**Computed data for crystals that contain oxygen: minimum direct gap, effective hole mass and effective electron mass**

We calculated the minimum direct gap, effective hole mass and effective electron mass of 7 crystals that contain oxygen with RPBE in Quantum ESPRESSO. The table collects the results. The calculations use structures previously relaxed with r2SCAN.

```
crystal    structure  minimum direct gap (eV)  hole mass (mₑ)  electron mass (mₑ)
MgO         P4_2/mnm                     3.77             2.0                 0.4
YTaO4           P2/c                     4.56             2.0                 1.8
LaTaO4          P2/c                     4.29             1.9                 1.7
SiSn3O8         Immm                     1.58             1.5                 0.2
BeO         P4_2/mnm                     7.49             1.3                 0.6
Ba2ZrTiO6      Fm-3m                     2.42             1.2                 0.6
ZnO         P4_2/mnm                     0.98             0.5                 0.2
```

Where the minimum direct gap is larger, the effective electron mass is mostly larger as well. Compared with LaTaO4, BeO has the larger minimum direct gap (7.49 eV against 4.29 eV), yet its effective electron mass is smaller, at 0.6 mₑ against 1.7 mₑ. In the table, the largest minimum direct gap belongs to BeO (7.49 eV) and the smallest minimum direct gap to ZnO (0.98 eV).